We run PBEsol calculations in Quantum ESPRESSO on 8 point defects in crystals that contain oxygen and collect their maximum gap near the Fermi level and substitution energy in the table below.

```
crystal	crystal structure	defect	max. gap near the Fermi level (eV)	substitution energy (eV)
MgZn5O6	P3m1	F-doped, cell of 36 atoms	0.629	0.26
LaCrO3	R-3c	Ti-doped, cell of 40 atoms	0.953	-2.18
MgZnO2	P-6m2	F-doped, cell of 32 atoms	1.108	0.44
Mg3ZnO4	Pm-3m	Ag-doped, cell of 32 atoms	1.413	3.54
TiO2	Pnma	Br-doped, cell of 24 atoms	2.864	3.16
PbSO3	P2_1/m	Tl-doped, cell of 30 atoms	3.120	1.80
Sc2AlGaO6	R3	Sn-doped, cell of 40 atoms	3.158	5.82
Y2Si2O7	C2/m	Ga-doped, cell of 33 atoms	4.697	5.86
```

When the maximum gap near the Fermi level goes up, the substitution energy mostly goes up with it. One exception shows up with Tl-doped PbSO3 and Ag-doped Mg3ZnO4: Tl-doped PbSO3 has the larger maximum gap near the Fermi level (3.120 eV against 1.413 eV), and still its substitution energy is lower, 1.80 eV against 3.54 eV.